In this table, 7 crystals of space group Cc that contain nitrogen appear with their lattice parameter c and minimum direct gap. None of the numbers were measured. All were calculated with r2SCAN in VASP 6.6.1. These results say nothing about whether each crystal can be made. A number of them exist only on paper.

| crystal | c (Å) | minimum direct gap (eV) |
|---|---|---|
| BiSbN2O | 5.8246 | 0.8 |
| Ga3P2N | 6.2353 | 1.5 |
| SbNO | 5.2592 | 2.1 |
| TiSiN2O | 5.0846 | 2.8 |
| AlGa2N3 | 5.4607 | 3.0 |
| AsNO | 4.8874 | 3.8 |
| SiGeN2O | 4.9854 | 4.5 |

The largest minimum direct gap in the table belongs to SiGeN2O, at 4.5 eV, and the smallest to BiSbN2O, at 0.8 eV. On the whole, lattice parameter c and minimum direct gap move in opposite directions: where the lattice parameter c is larger, the minimum direct gap tends to be smaller. Against this tendency, Ga3P2N has a larger lattice parameter c than BiSbN2O (6.2353 Å against 5.8246 Å) but a larger minimum direct gap (1.5 eV against 0.8 eV).